## The volume per atom and elastic constant C12 of crystals that contain sulfur

Collected here are the volume per atom and elastic constant C12 of 10 crystals that contain sulfur, as obtained from PET-OMat-S calculations in UPET 0.3.1.

```
crystal,volume per atom (Å³),C12 (GPa)
Mn2NiSeS2 (P3m1),15.523,19
Ge4SnTe4S (R3m),27.904,22
WSO6 (P4/mmm),12.583,25
Mg4CdSe3S2 (I-4m2),25.891,29
Zn6TeSe4S (P3m1),23.995,35
MgZn4Se4S (R3m),23.553,37
Cd2HgSeS2 (P3m1),27.642,38
BaLaNi2S6 (Fm-3m),19.495,60
Ag2SeS (R-3m),19.645,63
Y2ZnSnS6 (P-6m2),24.349,66
```

Within this set, the elastic constant C12 and the volume per atom do not follow each other in any clear way. Among these crystals, the largest volume per atom belongs to Ge4SnTe4S (27.904 Å³) and the smallest volume per atom to WSO6 (12.583 Å³).